Point defects in crystals that contain oxygen and their calculated distance to the site's neighbours and change in volume per atom

We calculated the distance to the site's neighbours and change in volume per atom of 11 point defects in crystals that contain oxygen with PBEsol+U, using SIESTA 5.4.2, and the results are collected in the following table.

```
crystal    crystal structure                                        defect  mean distance to neighbours (Å)  change in volume (%)
InCuO2              P6_3/mmc                    Pb-doped, cell of 32 atoms                            2.330                 2.274
Mg2SnO4               spinel                    In-doped, cell of 28 atoms                            2.067                 0.869
Li2Ti6O13               C2/m                                       7.69% N                            2.073                 0.834
ZrHf2TiO8               Pmm2                                       6.25% N                            2.126                 0.798
LaCuO2                  R-3m                    Zn-doped, cell of 32 atoms                            1.871                 0.609
NiMoO4                  P2/c                    Cu-doped, cell of 24 atoms                            2.064                 0.609
ZnSnO3                   R-3                    Nb-doped, cell of 40 atoms                            2.021                 0.429
ZrHf3O8                P-42m                    Sc-doped, cell of 24 atoms                            2.078                -0.003
RhAgO2                  R-3m                                        25% Mn                            2.008                -0.287
WO3                   P6/mmm                                      16.7% Mn                            1.893                -1.420
Zr2N2O                  Immm  25% V, +3% biaxial strain in the (100) plane                            2.008                -4.731
```

In general, a larger change in volume per atom is accompanied by a larger distance to the site's neighbours. One departure from the trend involves Zn-doped LaCuO2 and Sc-doped ZrHf3O8: Zn-doped LaCuO2 has the larger change in volume per atom of the two (0.609 % versus -0.003 %) but the smaller distance to the site's neighbours (1.871 Å versus 2.078 Å). For the 3 crystals that contain zirconium, the mean change in volume per atom amounts to -1.312 %. The remaining crystals average 0.490 %.